**Calculated minimum direct gaps of crystals of space group P3m1**

This section reports minimum direct gaps of 11 crystals of space group P3m1, computed with PBEsol0 in VASP 6.6.1. The crystal structures had been relaxed with PBEsol before these calculations. The mean atomic mass requires no calculation beyond the formula of each crystal.

\begin{tabular}{lrr}
\hline
crystal & minimum direct gap (eV) & mean atomic mass (u) \\
\hline
Al2GaIn3Sb6 & 1.141 & 100 \\
Ga5InAs6 & 1.470 & 76 \\
Cd2HgSeS2 & 1.510 & 95 \\
Pb2TeSe & 1.982 & 155 \\
ZnCdO2 & 2.069 & 52 \\
Zn2TeSe & 2.122 & 84 \\
Al2InAsP2 & 2.568 & 51 \\
Al2InN3 & 3.028 & 35 \\
Mg2Zn2SeS3 & 3.599 & 44 \\
YScInN3 & 3.854 & 48 \\
LaYO3 & 6.689 & 55 \\
\hline
\end{tabular}

The minimum direct gap ranges from 1.141 eV for Al2GaIn3Sb6 to 6.689 eV for LaYO3. A larger minimum direct gap mostly goes with a lower mean atomic mass in this set. A counterexample is LaYO3 against Al2InN3: its minimum direct gap is larger (6.689 eV against 3.028 eV), but its mean atomic mass of 55 u is higher than the 35 u of Al2InN3. One more exception is given by Pb2TeSe and Ga5InAs6. Although the minimum direct gap of Pb2TeSe is larger (1.982 eV compared with 1.470 eV), the mean atomic mass of Pb2TeSe is higher (155 u compared with 76 u).